Values of minimum direct gap, surface energy and mean nearest-neighbour distance across films that contain aluminium

For this entry we calculated the minimum direct gap, surface energy and mean nearest-neighbour distance of 13 films that contain aluminium, using HSE06 as implemented in VASP 6.6.1.

| crystal | crystal structure | film | minimum direct gap (eV) | surface energy (J/m²) | mean nearest-neighbour distance (Å) |
|---|---|---|---|---|---|
| AlGa2As2P(010) | Imm2 | 5.9 Å | 1.319 | 0.7 | 2.395 |
| AlInAs2(11-20) | P3m1 | 8.3 Å | 2.189 | 0.5 | 2.481 |
| AlBN2(11-20) | R3m | 4.3 Å | 2.340 | 1.7 | 1.566 |
| AlBPN(11-20) | P3m1 | 9.5 Å | 2.455 | 1.4 | 1.712 |
| AlCdAsSe(11-20) | R3m | 8.2 Å | 2.471 | 0.5 | 2.459 |
| AlInP2(110) | I-42d | 8.0 Å | 2.494 | 0.8 | 2.384 |
| InAlN2(010) | Pna2_1 | 13.3 Å | 2.506 | 1.9 | 1.921 |
| Al4Sb2AsP(010) | Cm | 4.1 Å | 2.529 | 0.6 | 2.408 |
| Al2AsP(100) | Pmn2_1 | 9.8 Å | 2.581 | 0.8 | 2.360 |
| ZnAlSbTe(11-20) | R3m | 4.3 Å | 2.667 | 0.4 | 2.603 |
| Al4GaAsP4(010) | Cm | 3.9 Å | 3.041 | 0.7 | 2.296 |
| NbAlO4(010) | P2_12_12 | 7.4 Å | 3.917 | 1.3 | 1.856 |
| CaAl2O4(010) | P2_1/m | 9.4 Å | 5.348 | 1.0 | 1.933 |

The highest surface energy belongs to InAlN2(010), with 1.9 J/m², and the lowest surface energy to ZnAlSbTe(11-20), with 0.4 J/m². If you sort by surface energy, you will see the mean nearest-neighbour distance fall as the surface energy rises for most of the crystals, though not for every one.

Take AlInP2(110) (surface energy 0.8 J/m², mean nearest-neighbour distance 2.384 Å) and Al4GaAsP4(010) (surface energy 0.7 J/m², mean nearest-neighbour distance 2.296 Å). The first has the higher surface energy, but its mean nearest-neighbour distance is larger, which goes against the trend. We see the same kind of break with InAlN2(010) and AlBPN(11-20) too. For surface energy, InAlN2(010) has 1.9 J/m² and AlBPN(11-20) has 1.4 J/m², so the surface energy of InAlN2(010) is higher. For mean nearest-neighbour distance, however, InAlN2(010) has 1.921 Å and AlBPN(11-20) has 1.712 Å, which means the mean nearest-neighbour distance of InAlN2(010) is larger. Averaged over the 3 crystals that contain nitrogen, the surface energy is 1.7 J/m², compared with 0.7 J/m² for the remaining ones.